### Band gaps for crystals that contain oxygen

This table collects 13 crystals that contain oxygen together with their band gaps. The values come from calculations with PBE, run in GPAW. A different method, LDA, was used earlier to relax the crystal structures. The mean atomic mass in the table is not a result of the calculations. It follows directly from the chemical formula.

| crystal | structure | band gap (eV) | mean atomic mass (u) |
|---|---|---|---|
| ZrHfPb2O6 | P4/mmm | 2.43 | 78.0 |
| HfMoCO | P3m1 | 0.00 | 75.6 |
| Hf2TaWO8 | Cmmm | 0.00 | 70.8 |
| Rb4WSeO6 | P3 | 2.43 | 58.4 |
| HfGeO4 | Cmmm | 1.78 | 52.5 |
| ZrWO5 | I4mm | 1.43 | 50.7 |
| ZrSnO4 | Cmmm | 2.15 | 45.7 |
| Sr2TiSnO6 | P4/mmm | 3.08 | 43.8 |
| NbO2 | I4_1/amd | 0.00 | 41.6 |
| SnSiO4 | Cmmm | 2.53 | 35.1 |
| MgSiO3 | R-3 | 6.54 | 20.1 |
| SiO2 | P4_2/mnm | 5.71 | 20.0 |
| CO2 | P4_12_12 | 6.80 | 14.7 |

As a general tendency, the band gap is smaller where the mean atomic mass is higher. Here is one case that does not fit: the mean atomic mass is 78.0 u for ZrHfPb2O6 and 41.6 u for NbO2, while the band gap is 2.43 eV for ZrHfPb2O6 and 0.00 eV for NbO2, so ZrHfPb2O6 has the larger band gap of the two. Averaged over the 3 crystals that contain silicon, the band gap is 4.93 eV. Over all the others, it is 2.01 eV.

A word of caution: whether all of these crystals can be made is not something these calculations can show. Some of them are only on paper.